# Calculated mean nearest-neighbour distance and Young's modulus of crystals of two elements

Calculations with VASP at the PBEsol level yielded the mean nearest-neighbour distance and Young's modulus reported below for 12 crystals of two elements.

\begin{tabular}{lrr}
\hline
crystal & mean nearest-neighbour distance (Å) & Young's modulus (GPa) \\
\hline
SnP (rock salt) & 2.7582 & 117 \\
NbW3 (Fm-3m) & 2.7527 & 340 \\
AlPt3 (Cu3Au type) & 2.7384 & 284 \\
NiW3 (Fm-3m) & 2.6648 & 117 \\
Cu2Ir (I4/mmm) & 2.5571 & 210 \\
Ga2Ru (Fddd) & 2.5526 & 251 \\
VCr (CsCl type) & 2.4915 & 166 \\
SiGe5 (I-4m2) & 2.4294 & 126 \\
CoSi (C2/m) & 2.3050 & 290 \\
Zr3C2 (P-3m1) & 2.2687 & 169 \\
Si7C (I-42m) & 2.0899 & 183 \\
VN (NiAs type) & 2.0487 & 588 \\
\hline
\end{tabular}

The mean nearest-neighbour distance ranges from 2.0487 Å for VN to 2.7582 Å for SnP. Comparing the mean nearest-neighbour distance with the Young's modulus, we find no clear trend in this table. While the mean nearest-neighbour distance hardly differs between SnP (2.7582 Å) and NbW3 (2.7527 Å), the Young's modulus does, being 117 GPa for the former and 340 GPa for the latter.